The following table holds density and shear modulus of 9 crystals of space group Pmn2_1, as computed with LDA in CP2K 2026.2. The mean atomic mass follows from the formula of each crystal and is no output of the calculations.

```
crystal  mean atomic mass (u)  density (g/cm³)  shear modulus (GPa)
ZrTiN                   51.03             6.25               108.96
In2TeS                  97.32             6.03                18.65
Cd2TeSe                107.85             5.89                15.81
Cd2TeS                  96.12             5.59                16.77
Cd2SeS                  83.96             5.38                17.44
GaAlSb2                 85.06             5.03                32.81
MgZnO2                  30.42             4.34                42.73
Al2SbAs                 62.66             4.13                36.94
Al2AsP                  39.96             3.14                46.00
```

The shear modulus spans from 15.81 GPa for Cd2TeSe to 108.96 GPa for ZrTiN. The mean atomic mass and the shear modulus tend to move in opposite directions: a higher mean atomic mass usually comes with a lower shear modulus. ZrTiN and MgZnO2 do not fit the tendency. With the higher mean atomic mass (51.03 u against 30.42 u), ZrTiN still has the higher shear modulus (108.96 GPa against 42.73 GPa). We split the table: 3 crystals contain cadmium and average 16.67 GPa for the shear modulus, the remaining ones 47.68 GPa.